Table of density, band gap and volume per atom, crystals of space group P-3m1 that contain carbon

The following table contains the density, band gap and volume per atom of 9 crystals of space group P-3m1 that contain carbon. All values are calculated, using TPSS in VASP 6.6.1.

```
crystal   density (g/cm³)  band gap (eV)  volume per atom (Å³)
Ge3C                5.250          0.000                  18.2
Nb2VCN2             7.453          0.000                  10.3
Zr2CN               6.865          0.000                  12.6
TaNb2CN2           10.268          0.000                  11.0
Cs2PtC2             5.399          1.264                  29.8
Rb2PtC2             4.778          1.162                  27.1
K2PtC2              4.017          0.986                  24.6
Hf2CN4              8.166          2.525                  12.3
Na2PtC2             4.725          0.325                  18.6
```

Of the crystals in the table, Cs2PtC2 has the largest volume per atom (29.8 Å³) and Nb2VCN2 the smallest (10.3 Å³). A higher density generally goes together with a smaller volume per atom in this table. Comparing Cs2PtC2 with Na2PtC2 gives a counterexample. The density is higher for Cs2PtC2 (5.399 g/cm³ against 4.725 g/cm³), while the volume per atom is larger (29.8 Å³ against 18.6 Å³). Although Cs2PtC2 has the larger volume per atom, it is the denser of the two because its atoms are heavier on average: the mean atomic mass is 97.0 u for Cs2PtC2 against 53.0 u for Na2PtC2.